### Crystals of space group P-1 that contain oxygen: lattice parameter b, density, volume per atom and formation energy

For 7 crystals of space group P-1 that contain oxygen, we calculated the lattice parameter b, density, volume per atom and formation energy with PBE as implemented in Quantum ESPRESSO.

\begin{tabular}{lrrrr}
\hline
crystal & b (Å) & density (g/cm³) & volume per atom (Å³) & formation energy (eV/atom) \\
\hline
Hg2B2O5 & 7.84 & 5.59 & 16.59 & -1.454 \\
V2CdP4O14 & 7.05 & 3.58 & 12.42 & -2.122 \\
V2ZnP4O14 & 6.94 & 3.39 & 12.03 & -2.102 \\
Hf2SiSnO8 & 5.56 & 7.68 & 11.38 & -2.665 \\
HfSiGeSnO8 & 5.51 & 6.78 & 10.73 & -2.182 \\
Li2CuW2O8 & 5.47 & 6.52 & 11.23 & -1.938 \\
HfSi2SnO8 & 5.33 & 6.57 & 10.13 & -2.436 \\
\hline
\end{tabular}

The highest formation energy in the table belongs to Hg2B2O5, at −1.454 eV/atom, and the lowest formation energy to Hf2SiSnO8, at −2.665 eV/atom. Crystals with a higher density tend to have a lower formation energy. Hg2B2O5 and V2ZnP4O14 run against this tendency. Hg2B2O5 has the higher density of the two (5.59 g/cm³ against 3.39 g/cm³), yet its formation energy is higher (−1.454 eV/atom against −2.102 eV/atom). The 3 crystals that contain silicon have a mean formation energy of −2.428 eV/atom, compared with −1.904 eV/atom for the others. Li2CuW2O8 and HfSi2SnO8 match closely in density (6.52 g/cm³, 6.57 g/cm³) but not in formation energy (−1.938 eV/atom, −2.436 eV/atom).

The volumes from PBE are usually slightly larger than measured. Consequently, the densities are slightly underestimated.